# Elastic constant C11, transverse speed of sound and Poisson's ratio of crystals that contain molybdenum

Each row of the table belongs to one of 14 crystals that contain molybdenum and shows its elastic constant C11, transverse speed of sound and Poisson's ratio, as MACE 0.3.16 calculates them with MACE-MPA-0.

| crystal | structure | C11 (GPa) | transverse speed of sound (km/s) | Poisson's ratio |
|---|---|---|---|---|
| VMoC2 | P4/mmm | 566.72 | 4.77 | 0.296 |
| CrWMo2N4 | P3m1 | 621.07 | 4.24 | 0.302 |
| TiTaMoC3 | P3m1 | 552.70 | 4.51 | 0.251 |
| TiCo4Mo | R-3m | 302.26 | 3.04 | 0.309 |
| TiCo4Mo | F-43m | 243.29 | 2.68 | 0.343 |
| CoMoSi | P-62m | 372.76 | 3.64 | 0.318 |
| TiMo2 | cubic Laves | 278.42 | 3.01 | 0.344 |
| TiAlMoC | P6_3mc | 337.43 | 4.32 | 0.271 |
| W4MoN5 | P-6m2 | 759.88 | 3.73 | 0.307 |
| MoSb | CsCl type | 312.68 | 2.89 | 0.290 |
| WMo3N4 | P-6m2 | 693.79 | 4.37 | 0.289 |
| NiMo2 | I4/mcm | 312.15 | 1.88 | 0.432 |
| Nb3CoAgMo3 | R3 | 273.04 | 2.62 | 0.343 |
| Nb4MoCN4 | P3m1 | 566.38 | 4.07 | 0.335 |

The transverse speed of sound ranges from 1.88 km/s for NiMo2 to 4.77 km/s for VMoC2. As a rule, the Poisson's ratio is lower where the transverse speed of sound is higher. Nb4MoCN4 runs against this tendency: its transverse speed of sound is higher than that of MoSb (4.07 km/s against 2.89 km/s), yet its Poisson's ratio is higher (0.335 against 0.290). Crystals that contain carbon, 4 in this table, reach a mean transverse speed of sound of 4.42 km/s, while the others average 3.21 km/s.